Data on point defects in crystals that contain nitrogen: gap between filled and empty levels and maximum atomic spin moment

All gap between filled and empty levels and maximum atomic spin moment values for the 6 point defects in crystals that contain nitrogen below were calculated in CP2K 2026.2 at the PBE+D3(BJ) level. The geometries were taken from an earlier relaxation with LDA.

| crystal | crystal structure | defect | gap between filled and empty levels (eV) | max. spin moment of an atom (μB) |
|---|---|---|---|---|
| Ge4SN4O | Cm | N vacancy (site 2 of 2), cell of 29 atoms | 0.34 | 0.33 |
| Ge2SiN4 | Pm | O-doped, cell of 28 atoms | 0.00 | 0.74 |
| Si3N4 | I-43d | Ga-doped, cell of 28 atoms | 0.00 | 0.11 |
| AlN | wurtzite | C-doped, cell of 36 atoms | 0.30 | 0.55 |
| Si2GeN4 | P2_1/m | S-doped, cell of 28 atoms | 0.49 | 0.67 |
| InB2N3 | – | N vacancy, sheet, cell of 23 atoms | 0.77 | 0.73 |

At one end of the range stands O-doped Ge2SiN4, whose maximum atomic spin moment of 0.74 μB is the largest in the table, and at the other end Ga-doped Si3N4, with 0.11 μB. No consistent pattern links the maximum atomic spin moment to the gap between filled and empty levels among the crystals listed. O-doped Ge2SiN4 and the N vacancy in InB2N3 have nearly the same maximum atomic spin moment, 0.74 μB and 0.73 μB, but clearly different values of the gap between filled and empty levels, 0.00 eV and 0.77 eV.